The following table gives calculated values for 10 films that contain aluminium. The ionisation energy, electron affinity and band gap were computed with LAK, and all runs were performed with VASP 6.6.1. The structures used here were relaxed beforehand with r2SCAN.

```
crystal           crystal structure    film  ionisation energy (eV)  electron affinity (eV)  band gap (eV)
Al4GeO8(001)                   C2/m  22.7 Å                    6.90                   3.917           2.99
AlAs(10-10)                wurtzite  13.9 Å                    5.63                   3.579           2.05
Al3AsPN(11-20)                 P3m1   7.3 Å                    5.55                   3.639           1.91
AlN(110)                  rock salt  21.5 Å                    4.72                   2.970           1.75
AlSb(11-20)                wurtzite   8.7 Å                    5.25                   3.585           1.66
AlIn2As3(010)                  Imm2  18.9 Å                    5.25                   3.808           1.44
Al2PN(11-20)                    R3m   8.7 Å                    5.26                   3.882           1.38
Sc4AlN5(010)                   Immm   6.7 Å                    3.90                   2.808           1.09
Al4GaSb5(010)                  Imm2  10.9 Å                    4.93                   3.968           0.97
Al2Ga3InSb6(010)                 Cm   6.6 Å                    4.87                   4.527           0.34
```

- The values of ionisation energy are bounded by those of Al4GeO8(001) and Sc4AlN5(010), at 6.90 eV and 3.90 eV respectively.
- The table shows a tendency for ionisation energy and band gap to increase together, though not without exceptions.
- Al2PN(11-20) and AlN(110) form an exception: the higher ionisation energy belongs to Al2PN(11-20) (5.26 eV, compared with 4.72 eV), whereas its band gap (1.38 eV) is smaller than that of AlN(110) (1.75 eV).
- Likewise, Al2Ga3InSb6(010) has a higher ionisation energy than Sc4AlN5(010) (4.87 eV and 3.90 eV, respectively), while the band gap of Al2Ga3InSb6(010), 0.34 eV, is smaller than the value of 1.09 eV found for Sc4AlN5(010).